Below are mean nearest-neighbour distance and density of 8 crystals of space group P-62m. None of the values is measured. They were computed in MACE with MACE-MPA-0. The mean atomic mass column needs no calculation. The formula alone fixes it.

| crystal | mean nearest-neighbour distance (Å) | mean atomic mass (u) | density (g/cm³) |
|---|---|---|---|
| NbN | 2.081 | 53.5 | 7.676 |
| FeCuP | 2.281 | 50.1 | 7.136 |
| Ta2RuN3 | 2.083 | 84.2 | 12.639 |
| NaSrAs | 3.090 | 61.8 | 3.747 |
| NbCrSi | 2.479 | 57.7 | 6.815 |
| Li6CoPb2 | 2.791 | 57.2 | 4.973 |
| Li18SbAs5 | 2.571 | 25.9 | 2.549 |
| Fe6Ge2C | 2.252 | 54.7 | 8.283 |

No crystal here exceeds Ta2RuN3 in density, at 12.639 g/cm³. None falls below Li18SbAs5, at 2.549 g/cm³. Sorting by density roughly reverses the order by mean nearest-neighbour distance. The crystals with a higher density mostly show a smaller mean nearest-neighbour distance. Ta2RuN3 and NbN form an exception. Ta2RuN3 has a higher density (12.639 g/cm³ against 7.676 g/cm³). Its mean nearest-neighbour distance is larger all the same (2.083 Å against 2.081 Å).